Minimum direct gap and electron affinity: results for films that contain sodium

We ran LDA calculations in Quantum ESPRESSO for 6 films that contain sodium. The table shows the resulting minimum direct gap and electron affinity. The relaxed structures come from r2SCAN.

| crystal | crystal structure | film | minimum direct gap (eV) | electron affinity (eV) |
|---|---|---|---|---|
| Na3Sb(0001) | P6_3/mmc | 19.1 Å | 0.444 | 2.57 |
| NaSbO2(001) | C2/c | 10.9 Å | 1.728 | 3.35 |
| NaReO4(001) | I4_1/a | 11.5 Å | 3.470 | 4.87 |
| Na2PtH6(110) | Fm-3m | 10.2 Å | 3.474 | 2.87 |
| NaMoO3F(010) | P2_1/m | 3.7 Å | 3.791 | 4.55 |
| NaBF4(100) | Cmcm | 10.2 Å | 7.832 | 1.98 |

- Across the table, the electron affinity ranges from 1.98 eV for NaBF4(100) to 4.87 eV for NaReO4(001).
- Sorted by minimum direct gap, the crystals show no clear pattern in electron affinity.
- The minimum direct gap of NaReO4(001) is 3.470 eV, close to the 3.474 eV of Na2PtH6(110). Yet the electron affinity is 4.87 eV for NaReO4(001) and 2.87 eV for Na2PtH6(110).